Listed here are 9 crystals that contain yttrium together with their mean nearest-neighbour distance, maximum zone-centre phonon frequency without LO shift and longitudinal speed of sound, each calculated with SevenNet-l3i5 in SevenNet.

| crystal | structure | mean nearest-neighbour distance (Å) | max. phonon at Γ, no LO shift (cm⁻¹) | longitudinal speed of sound (km/s) |
|---|---|---|---|---|
| Y6Al2C | Fm-3m | 2.617 | 399 | 4.26 |
| YGaN2 | Pmc2_1 | 2.048 | 615 | 5.80 |
| Y2TaNbO8 | P2 | 1.995 | 780 | 5.84 |
| YMg4NbO8 | I-4 | 1.926 | 798 | 5.95 |
| Y3TaO7 | Cmmm | 2.111 | 725 | 6.63 |
| YScInN3 | Imm2 | 2.311 | 525 | 6.79 |
| YAl3O6 | C2/m | 1.846 | 846 | 7.86 |
| Y2Sc2AlN5 | R3m | 2.278 | 673 | 7.92 |
| YSc2N3 | I4/mmm | 2.238 | 601 | 8.36 |

The highest longitudinal speed of sound in the table belongs to YSc2N3, at 8.36 km/s. The lowest belongs to Y6Al2C, at 4.26 km/s. The maximum zone-centre phonon frequency without LO shift and the longitudinal speed of sound do not appear to be related in any clear way here. Taking the 3 crystals that contain scandium as a group gives a mean longitudinal speed of sound of 7.69 km/s, compared with 6.06 km/s for the rest of the table.